Set out below are the electron affinity and band gap of 7 films with (11-20) faces. Every value was calculated with SIESTA, using PBE+D3. All structures had been relaxed beforehand at the PBE level.

| crystal | crystal structure | film | electron affinity (eV) | band gap (eV) |
|---|---|---|---|---|
| AlInCdO4(11-20) | R3m | 5.0 Å | 4.7 | 0.85 |
| AlGa3Sb2As2(11-20) | P3m1 | 6.3 Å | 4.4 | 0.54 |
| Al2InN3(11-20) | P3m1 | 4.9 Å | 4.1 | 0.78 |
| AlIn4As4P(11-20) | R3m | 4.3 Å | 3.4 | 1.82 |
| MgZnO2(11-20) | P3m1 | 8.2 Å | 3.3 | 2.17 |
| AlN(11-20) | wurtzite | 9.4 Å | 2.7 | 3.04 |
| Cs3HBr2(11-20) | P-6m2 | 7.3 Å | 0.4 | 2.72 |

The electron affinity ranges from 0.4 eV for Cs3HBr2(11-20) to 4.7 eV for AlInCdO4(11-20). A larger band gap tends to go with a smaller electron affinity in this table. Compare AlInCdO4(11-20) with AlGa3Sb2As2(11-20). With 0.85 eV against 0.54 eV, AlInCdO4(11-20) has a larger band gap, yet its electron affinity of 4.7 eV is larger than the 4.4 eV of AlGa3Sb2As2(11-20). For the other crystals the mean electron affinity is 2.7 eV, while for the 3 that contain indium it is 4.1 eV.